**Films that contain scandium: calculated electron affinity, minimum direct gap and ionisation energy**

The following table summarises electron affinity, minimum direct gap and ionisation energy for 9 films that contain scandium. The values were computed in CP2K at the LDA level. The crystal structures had been relaxed beforehand with PBEsol.

| crystal | crystal structure | film | electron affinity (eV) | minimum direct gap (eV) | ionisation energy (eV) |
|---|---|---|---|---|---|
| Sc2AlN3(001) | I4/mmm | 6.5 Å | 2.76 | 0.62 | 3.4 |
| ScGa2InN4(010) | – | 12 Å, Sc at the surface | 2.78 | 1.01 | 3.8 |
| YScAlN3(11-20) | P3m1 | 6.4 Å | 2.38 | 1.44 | 3.7 |
| LaYSc2O6(010) | Cm | 5.2 Å | 1.82 | 2.98 | 4.6 |
| Sc2SnO5(001) | Cmcm | 5.2 Å | 2.23 | 3.12 | 5.1 |
| YScO3(11-20) | R3c | 5.5 Å | 2.98 | 3.34 | 6.3 |
| ScGaO3(100) | C2/m | 18.8 Å | 3.44 | 3.40 | 6.8 |
| Y2ScAlO6(11-20) | R-3 | 10.9 Å | 2.71 | 3.73 | 6.4 |
| Sc2O3(0001) | P-3m1 | 11.1 Å | 3.64 | 3.96 | 7.4 |

The largest minimum direct gap in the table is found for Sc2O3(0001) (3.96 eV), the smallest for Sc2AlN3(001) (0.62 eV). A general tendency is seen: as the ionisation energy becomes higher, the minimum direct gap mostly becomes larger too. The tendency does not hold for ScGa2InN4(010) compared with YScAlN3(11-20). With ionisation energy values of 3.8 eV and 3.7 eV, their minimum direct gaps are 1.01 eV and 1.44 eV, so the minimum direct gap of ScGa2InN4(010) is smaller. Among the 6 crystals that contain oxygen, the minimum direct gap averages 3.42 eV, against 1.02 eV among the others.